Here I report calculated mean nearest-neighbour distance, elastic constant C44, transverse speed of sound and density for 16 crystals of three elements. All values come from LDA calculations carried out in CP2K.

```json
[
  {"crystal": "ZnHgS2", "structure": "P3m1", "mean nearest-neighbour distance (Å)": 2.35, "C44 (GPa)": 21.0, "transverse speed of sound (km/s)": 1.9, "density (g/cm³)": 6.36},
  {"crystal": "GaIn3H12", "structure": "R-3m", "mean nearest-neighbour distance (Å)": 1.83, "C44 (GPa)": 21.3, "transverse speed of sound (km/s)": 2.8, "density (g/cm³)": 2.90},
  {"crystal": "AlIn3N4", "structure": "P-43m", "mean nearest-neighbour distance (Å)": 1.99, "C44 (GPa)": 98.8, "transverse speed of sound (km/s)": 3.3, "density (g/cm³)": 6.42},
  {"crystal": "Al3GaH12", "structure": "R-3m", "mean nearest-neighbour distance (Å)": 1.71, "C44 (GPa)": 29.7, "transverse speed of sound (km/s)": 4.7, "density (g/cm³)": 1.50},
  {"crystal": "GaAgTe2", "structure": "I-42d", "mean nearest-neighbour distance (Å)": 2.65, "C44 (GPa)": 26.7, "transverse speed of sound (km/s)": 1.8, "density (g/cm³)": 6.11},
  {"crystal": "Ca4P2O", "structure": "I4/mmm", "mean nearest-neighbour distance (Å)": 2.49, "C44 (GPa)": 42.5, "transverse speed of sound (km/s)": 4.2, "density (g/cm³)": 2.73},
  {"crystal": "Al7AsP6", "structure": "R3m", "mean nearest-neighbour distance (Å)": 2.35, "C44 (GPa)": 42.6, "transverse speed of sound (km/s)": 4.3, "density (g/cm³)": 2.62},
  {"crystal": "Na3SbS4", "structure": "I-43m", "mean nearest-neighbour distance (Å)": 2.55, "C44 (GPa)": 8.5, "transverse speed of sound (km/s)": 1.9, "density (g/cm³)": 3.10},
  {"crystal": "Co2NiTe4", "structure": "spinel", "mean nearest-neighbour distance (Å)": 2.44, "C44 (GPa)": 41.5, "transverse speed of sound (km/s)": 2.3, "density (g/cm³)": 8.05},
  {"crystal": "GaIn3Sb4", "structure": "P-43m", "mean nearest-neighbour distance (Å)": 2.71, "C44 (GPa)": 29.8, "transverse speed of sound (km/s)": 2.0, "density (g/cm³)": 5.80},
  {"crystal": "Ca4Bi2O", "structure": "I4/mmm", "mean nearest-neighbour distance (Å)": 2.65, "C44 (GPa)": 28.3, "transverse speed of sound (km/s)": 2.5, "density (g/cm³)": 5.67},
  {"crystal": "Zn2SeS", "structure": "P-4m2", "mean nearest-neighbour distance (Å)": 2.34, "C44 (GPa)": 46.6, "transverse speed of sound (km/s)": 2.6, "density (g/cm³)": 4.97},
  {"crystal": "KTlBr2", "structure": "P-3m1", "mean nearest-neighbour distance (Å)": 3.21, "C44 (GPa)": 15.6, "transverse speed of sound (km/s)": 1.2, "density (g/cm³)": 5.00},
  {"crystal": "Na3AsS4", "structure": "I-43m", "mean nearest-neighbour distance (Å)": 2.42, "C44 (GPa)": 8.9, "transverse speed of sound (km/s)": 2.1, "density (g/cm³)": 2.79},
  {"crystal": "Ge2SeS", "structure": "R-3m", "mean nearest-neighbour distance (Å)": 2.68, "C44 (GPa)": 76.8, "transverse speed of sound (km/s)": 3.2, "density (g/cm³)": 5.39},
  {"crystal": "MnCoS", "structure": "half-Heusler", "mean nearest-neighbour distance (Å)": 2.29, "C44 (GPa)": 20.2, "transverse speed of sound (km/s)": 1.8, "density (g/cm³)": 6.53}
]
```

I observe a tendency for the elastic constant C44 to increase along with the transverse speed of sound, with some exceptions. Compare Al3GaH12 and Zn2SeS. The transverse speed of sound of Al3GaH12 is higher (4.7 km/s against 2.6 km/s), but its elastic constant C44 is lower (29.7 GPa against 46.6 GPa), contrary to the tendency. At the upper end of the transverse speed of sound values lies Al3GaH12 with 4.7 km/s. At the lower end lies KTlBr2 with 1.2 km/s. I find a mean transverse speed of sound of 4.1 km/s for the 3 crystals that contain aluminium, and of 2.3 km/s for all others.